For 6 crystals of space group P2_1/m that contain nitrogen, lattice parameter c, density, lattice parameter b and maximum zone-centre phonon frequency without LO shift were calculated with UPET 0.3.1 at the PET-OMat-S level, and the results are collected below.

| crystal | c (Å) | density (g/cm³) | b (Å) | max. phonon at Γ, no LO shift (cm⁻¹) |
|---|---|---|---|---|
| Sn3P2N2 | 9.6254 | 4.747 | 3.9514 | 718.76 |
| Ge3P2N2 | 8.9896 | 4.227 | 3.6321 | 808.23 |
| Si3P2N2 | 8.4648 | 2.775 | 3.4737 | 972.18 |
| ZrHfTaN3 | 7.8149 | 11.861 | 3.1865 | 537.37 |
| ZrHfRuN3 | 7.7046 | 9.936 | 3.2117 | 620.49 |
| HfTaNbN3 | 7.6977 | 12.171 | 3.1217 | 618.03 |

- At 3.9514 Å, the lattice parameter b of Sn3P2N2 is the largest in the set, while HfTaNbN3 comes lowest with 3.1217 Å.
- With some exceptions, the crystals whose lattice parameter c is larger also show a larger lattice parameter b.
- Against this trend, ZrHfTaN3 has a larger lattice parameter c than ZrHfRuN3 (7.8149 Å and 7.7046 Å), but its lattice parameter b of 3.1865 Å is smaller than the 3.2117 Å of ZrHfRuN3.

Whether each of these crystals can actually be made is not shown by such calculations. Some of them exist only on paper.